# Table of distance to the site's neighbours and change in volume per atom for tellurium-doped crystals that contain antimony

For 8 tellurium-doped crystals that contain antimony, the table gives the distance to the site's neighbours and change in volume per atom, all calculated in Quantum ESPRESSO at the PBEsol level.

```
crystal,crystal structure,defect,mean distance to neighbours (Å),change in volume (%)
Ga4SbAs2P,R3m,"Te-doped, cell of 32 atoms",2.68,1.002
Al3SbAs2,P3m1,"Te-doped, cell of 24 atoms",2.70,0.309
Al4Sb3As,P-43m,"Te-doped, cell of 32 atoms",2.73,0.328
Al5In3Sb8,Pm,"Te-doped, cell of 32 atoms",2.80,1.133
AlIn2SbP2,P3m1,"Te-doped, cell of 24 atoms",2.82,3.259
In4SbAsP2,P-42m,"Te-doped, cell of 32 atoms",2.86,0.848
InSb,zinc blende,"Te-doped, cell of 32 atoms",2.93,1.124
CsHgSb,P6_3/mmc,"Te-doped, cell of 24 atoms",2.97,0.447
```

Sorting by change in volume per atom doesn't bring the distance to the site's neighbours into any clear order here. Te-doped CsHgSb comes out on top for distance to the site's neighbours with 2.97 Å, while Te-doped Ga4SbAs2P sits at the bottom with 2.68 Å. The mean distance to the site's neighbours is 2.74 Å across the 4 crystals that contain arsenic, compared with 2.88 Å across the others.